**Silicon vacancies in crystals that contain germanium compared by outward shift of the neighbours, maximum gap near the Fermi level and maximum shift of a host atom**

The table lists outward shift of the neighbours, maximum gap near the Fermi level and maximum shift of a host atom for 6 silicon vacancies in crystals that contain germanium, calculated with PBE in VASP.

```
crystal,crystal structure,defect,mean outward shift of neighbours (Å),max. gap near the Fermi level (eV),max. shift of a host atom (Å)
Si2GeSn3N8,Pm,"Si vacancy (site 1 of 2), cell of 27 atoms",0.46,0.6,0.97
Si5Ge,P3m1,"Si vacancy (site 3 of 5), cell of 23 atoms",0.41,0.7,0.69
Si3GeSn2N8,Pm,"Si vacancy (site 2 of 3), cell of 27 atoms",0.27,0.9,0.42
SiGeN2O,Cm,"Si vacancy, cell of 29 atoms",0.13,2.3,0.38
Si3Ge2SnN8,C2,"Si vacancy (site 2 of 2), cell of 27 atoms",0.11,1.2,0.30
Si5GeN8,Pm,"Si vacancy (site 5 of 5), cell of 27 atoms",0.17,2.9,0.24
```

For the outward shift of the neighbours, the two ends of the table are the Si vacancy in Si3Ge2SnN8 at 0.11 Å and the Si vacancy in Si2GeSn3N8 at 0.46 Å. In most pairs, the crystal with the larger maximum shift of a host atom also has the larger outward shift of the neighbours. The Si vacancy in SiGeN2O and the Si vacancy in Si5GeN8 go against this. The maximum shift of a host atom is 0.38 Å for the Si vacancy in SiGeN2O and 0.24 Å for the Si vacancy in Si5GeN8, while the outward shift of the neighbours is 0.13 Å for the Si vacancy in SiGeN2O and 0.17 Å for the Si vacancy in Si5GeN8, so the Si vacancy in SiGeN2O has the smaller outward shift of the neighbours despite its larger maximum shift of a host atom.